The following table holds 13 films with (100) faces. For each of them the minimum direct gap and ionisation energy were calculated with HSE06@PBE, and the program used was GPAW. The atomic positions and cell shapes come from an earlier relaxation with PBE.

| crystal | crystal structure | film | minimum direct gap (eV) | ionisation energy (eV) |
|---|---|---|---|---|
| Ag2IBr(100) | P4/nmm | 8.6 Å | 2.43 | 6.5 |
| In2SeS(100) | Pmn2_1 | 4.1 Å | 1.84 | 6.1 |
| GaInAsP(100) | Pmn2_1 | 6.2 Å | 1.15 | 5.5 |
| Sr2ZrSnO6(100) | I4/m | 5.8 Å | 4.66 | 6.6 |
| Si2Sn(100) | I-4m2 | 8.3 Å, H-capped | 1.44 | 4.8 |
| AlInSbN3(100) | – | 10 Å, Sb at the surface | 2.66 | 5.6 |
| Li3AgBrCl3(100) | I4mm | 7.8 Å | 4.92 | 7.1 |
| LiBeAs(100) | P4/nmm | 11.3 Å | 2.31 | 4.5 |
| Al2O3(100) | – | 12 Å, Al at the surface | 6.19 | 8.3 |
| AlIn2AsP2(100) | Imm2 | 8.3 Å | 2.11 | 5.7 |
| SrI2(100) | Pnma | 18.9 Å | 4.75 | 6.9 |
| KMgSb(100) | P4/nmm | 14.5 Å | 1.56 | 4.0 |
| Al4GaAs5(100) | Imm2 | 8.1 Å | 1.84 | 5.7 |

On the whole, the minimum direct gap is larger where the ionisation energy is higher, although this is a tendency and not a strict rule. In2SeS(100) and AlInSbN3(100) go against this. Although In2SeS(100) has the higher ionisation energy of the two (6.1 eV and 5.6 eV), its minimum direct gap of 1.84 eV is smaller than the 2.66 eV of AlInSbN3(100).

The ionisation energy ranges from 4.0 eV for KMgSb(100) up to 8.3 eV for Al2O3(100). The ionisation energy hardly differs between Ag2IBr(100) (6.5 eV) and Sr2ZrSnO6(100) (6.6 eV). Their minimum direct gaps, however, are quite different, 2.43 eV against 4.66 eV.